Here you will find calculated values of the ionisation energy, electron affinity, band gap and maximum atomic spin moment for 7 sheets that contain bromine. The calculations were done with PBE in GPAW. The crystal structures had been relaxed with PBEsol before these calculations were made.

```
crystal	ionisation energy (eV)	electron affinity (eV)	band gap (eV)	max. spin moment of an atom (μB)
MgMnBr4	5.9	3.92	1.96	4.4
TiCrBr6	5.0	4.81	0.15	2.9
MnCdBr2Cl2	6.1	4.24	1.86	4.3
MnCdBr4	5.9	4.27	1.64	4.3
CrBr2Cl	6.2	4.54	1.67	2.7
CrBr3	6.1	4.48	1.67	2.7
MnCdBr3Cl	6.0	4.24	1.73	4.3
```

Crystals with a larger electron affinity mostly have a smaller band gap, though not in every case. Compare CrBr2Cl with MnCdBr4. Although CrBr2Cl has the larger electron affinity (4.54 eV, against 4.27 eV for MnCdBr4), its band gap of 1.67 eV is larger than the 1.64 eV of MnCdBr4. Of all crystals in the table, TiCrBr6 has the largest electron affinity (4.81 eV) and MgMnBr4 the smallest (3.92 eV).